**Crystals of three elements: density of states near the Fermi level and volume per atom**

Below are the density of states near the Fermi level and volume per atom of 13 crystals of three elements. All values come from calculations with PBEsol in VASP.

| crystal | structure | DOS within 0.2 eV of the Fermi level (states/eV per atom) | volume per atom (Å³) |
|---|---|---|---|
| Co6PdRu | Pmm2 | 1.12 | 11.42 |
| Ni2CuMo | Heusler | 1.04 | 11.86 |
| LiCo2Si | Heusler | 0.59 | 9.86 |
| CrWN | P4/nmm | 0.52 | 10.44 |
| VIrSi2 | Pmc2_1 | 0.50 | 13.25 |
| Ti2HgN2 | P4mm | 0.47 | 15.97 |
| Al2RhRu | P4/mmm | 0.41 | 13.12 |
| Hf3NbN2 | Amm2 | 0.38 | 14.56 |
| Hf5B4N | R-3m | 0.37 | 13.18 |
| LuTlCu2 | Heusler | 0.30 | 17.08 |
| Ag3Au3Sn2 | P-6m2 | 0.26 | 18.33 |
| Zn3Se2S | P-3m1 | 0.25 | 17.50 |
| Sc2GaP3 | P-6m2 | 0.24 | 17.98 |

Among these crystals, Ag3Au3Sn2 has the largest volume per atom, at 18.33 Å³, while LiCo2Si has the smallest, at 9.86 Å³. The density of states near the Fermi level and the volume per atom tend to move in opposite directions: crystals with a higher density of states near the Fermi level mostly show a smaller volume per atom. Compare Ti2HgN2 and Hf5B4N. Although the density of states near the Fermi level of Ti2HgN2 is higher (0.47 states/eV per atom against 0.37 states/eV per atom), its volume per atom (15.97 Å³) is larger than the 13.18 Å³ of Hf5B4N.